Calculations with optB88-vdW in SIESTA 5.4.2 supplied the band gaps shown here for 7 crystals that contain aluminium. Prior to these calculations, r2SCAN was used to relax the structures. The mean atomic mass needs no calculation beyond the formula itself.

| crystal | band gap (eV) | mean atomic mass (u) |
|---|---|---|
| Ti4Al3CoCu8 (P4/mmm) | 0.00 | 52 |
| Al2CoO4 (spinel) | 0.77 | 25 |
| Al4CO4 (Cmc2_1) | 3.93 | 20 |
| Li3Al5 (P2/m) | 0.00 | 19 |
| Al2In4SbP5 (Cm) | 0.17 | 66 |
| Sc3AlC (Pm-3m) | 0.00 | 35 |
| YAlInN3 (Imm2) | 1.35 | 45 |

In this set, knowing the mean atomic mass of a crystal says little about its band gap.

Some of these crystals exist only on paper. Calculations of this kind cannot show whether all of them can be made.